### Calculated band gaps for crystals that contain oxygen

For 8 crystals that contain oxygen, the band gaps were calculated at the PBE level in FLEUR MaX-R8.1. The results are tabulated below. All calculations used structures previously relaxed at the PBEsol level. The mean atomic mass listed was obtained from the formula of each crystal.

| crystal | mean atomic mass (u) | band gap (eV) |
|---|---|---|
| CsAuO (Cmcm) | 115.3 | 1.566 |
| HfPbO3 (P4mm) | 86.7 | 2.257 |
| Ca3PbO (Pm-3m) | 68.7 | 0.000 |
| TlHO2 (Pa-3) | 59.3 | 0.000 |
| Sr2TiMnO6 (P4/mmm) | 37.4 | 0.000 |
| MgZnGeO3 (P3m1) | 35.1 | 0.828 |
| Li2ScRhO4 (P-3m1) | 28.2 | 1.073 |
| Na2O (antifluorite) | 20.7 | 1.996 |

The data showed no consistent trend between the band gap and the mean atomic mass. Measured band gaps were usually larger than those obtained with PBE.